Crystals of three elements: band gap, mean nearest-neighbour distance and density

Calculated band gap, mean nearest-neighbour distance and density for 7 crystals of three elements. Method LDA+U, program unnamed.

| crystal | band gap (eV) | mean nearest-neighbour distance (Å) | density (g/cm³) |
|---|---|---|---|
| ErRh3C (Pm-3m) | 0.000 | 2.21 | 11.95 |
| LuNbC2 (R-3m) | 0.000 | 2.26 | 10.16 |
| ZrGeO4 (P-4m2) | 1.162 | 1.94 | 6.16 |
| MgCdTe2 (Pmc2_1) | 1.474 | 2.76 | 4.99 |
| YAuO2 (P6_3/mmc) | 2.505 | 2.05 | 8.40 |
| CuScO2 (R-3m) | 3.384 | 1.89 | 4.77 |
| Al2CoO4 (spinel) | 3.635 | 1.91 | 4.53 |

Of all entries, MgCdTe2 has the largest mean nearest-neighbour distance and CuScO2 the smallest (2.76 Å and 1.89 Å). In most rows a larger band gap goes with a smaller mean nearest-neighbour distance. MgCdTe2 vs ErRh3C: the band gap of MgCdTe2 is larger (1.474 eV vs 0.000 eV), its mean nearest-neighbour distance larger (2.76 Å vs 2.21 Å). Contrary to the trend.